Using the unnamed code, we computed the density, mean nearest-neighbour distance and net spin moment per atom of 7 crystals of three elements at the r2SCAN+rVV10 level. The results are listed in the table. The column for the mean atomic mass contains values derived from the chemical formulae, not from the calculations.

| crystal | density (g/cm³) | mean atomic mass (u) | mean nearest-neighbour distance (Å) | net moment per atom (μB) |
|---|---|---|---|---|
| Co3InN (Pm-3m) | 9.2 | 61.13 | 2.06 | 0.66 |
| AlFe2Mo (Heusler) | 8.0 | 58.66 | 2.51 | 0.23 |
| VBiSe4 (P-6m2) | 6.6 | 95.97 | 2.71 | 0.17 |
| ZnCoTe2 (P-4m2) | 6.0 | 94.88 | 2.65 | 0.00 |
| CrGa2S4 (P-3m1) | 3.8 | 45.67 | 2.30 | 0.55 |
| MnH2O2 (C2/m) | 3.4 | 17.79 | 1.21 | 0.00 |
| TiCoCl6 (R3) | 2.9 | 39.94 | 2.36 | 0.38 |

In general, the mean atomic mass increases with the density, so that a higher density mostly goes along with a higher mean atomic mass. Comparing Co3InN and VBiSe4 shows a deviation from this behaviour, since Co3InN combines a higher density (9.2 g/cm³ against 6.6 g/cm³) with a mean atomic mass that is lower (61.13 u against 95.97 u). The comparison between VBiSe4 and Co3InN is settled by the space each atom occupies. With a volume per atom of 24.162 Å³ against 11.059 Å³, the atoms of VBiSe4 are spread more widely, so that VBiSe4 is the less dense crystal even though its atoms are heavier, since density is mean atomic mass over volume per atom. Of all entries, the density is highest for Co3InN, at 9.2 g/cm³, and lowest for TiCoCl6, at 2.9 g/cm³.